We calculated the density, net spin moment per atom and mean nearest-neighbour distance of 8 crystals of space group P3m1 with PBEsol, using VASP 6.6.1. The results are collected in the table.

```
crystal       density (g/cm³)  net moment per atom (μB)  mean nearest-neighbour distance (Å)
YbMn2BiSb                8.31                      0.00                                 2.74
V3Mn3SnPb                9.25                      0.35                                 2.52
Ni3Cu3Ag2Pd4            10.56                      0.20                                 2.49
Al3CoNiRh                6.87                      0.09                                 2.48
Co5Ru3                  10.69                      0.81                                 2.46
Ce2AsN                   6.13                      0.50                                 2.44
MgMn4Cd3O8               5.26                      1.23                                 2.03
TiAlN2                   3.81                      0.04                                 1.92
```

Of the crystals in the table, Co5Ru3 had the highest density (10.69 g/cm³) and TiAlN2 the lowest density (3.81 g/cm³). There was a general trend in the table for the mean nearest-neighbour distance to be larger when the density was higher. Comparing Co5Ru3 with YbMn2BiSb gave an exception. Co5Ru3 had a higher density, 10.69 g/cm³ against 8.31 g/cm³, and still a mean nearest-neighbour distance that was smaller, 2.46 Å against 2.74 Å.